**Table of minimum direct gap and electron affinity for films with (110) faces that contain nitrogen**

The following table summarises the minimum direct gap and electron affinity of 9 films with (110) faces that contain nitrogen, each calculated with HSE06@PBE as implemented in GPAW. We did not relax the structures again. They had already been relaxed with PBE.

\begin{tabular}{lrrrr}
\hline
crystal & crystal structure & film & minimum direct gap (eV) & electron affinity (eV) \\
\hline
GaN(110) & zinc blende & 11.2 Å & 2.6 & 4.0 \\
NbNO(110) & I4\_1md & 4.2 Å & 2.6 & 3.8 \\
Al2Ga3N5(110) & – & 8 Å, Al at the surface & 3.0 & 3.6 \\
Ge2N2O(110) & Imm2 & 11.8 Å & 3.1 & 4.8 \\
NaGe2N3(110) & Cmc2\_1 & 15.1 Å & 3.4 & 2.3 \\
AlN(110) & zinc blende & 6.2 Å & 3.9 & 3.0 \\
LiNO2(110) & Imm2 & 13.9 Å & 4.0 & 3.5 \\
BN(110) & zinc blende & 16.7 Å & 4.6 & 3.6 \\
LiSi2N3(110) & Cmc2\_1 & 4.6 Å & 4.7 & 1.6 \\
\hline
\end{tabular}

Of all entries, Ge2N2O(110) shows the largest electron affinity, at 4.8 eV, while LiSi2N3(110) shows the smallest electron affinity, at 1.6 eV. Looking down the table, one sees that the electron affinity mostly runs opposite to the minimum direct gap: crystals with a larger minimum direct gap usually have a smaller electron affinity. The trend does not hold for BN(110) and NaGe2N3(110). Although BN(110) has the larger minimum direct gap of the two (4.6 eV against 3.4 eV), its electron affinity is larger than that of NaGe2N3(110) (3.6 eV against 2.3 eV). The 3 crystals that contain oxygen have a mean electron affinity of 4.0 eV, compared with 3.0 eV for the remaining crystals.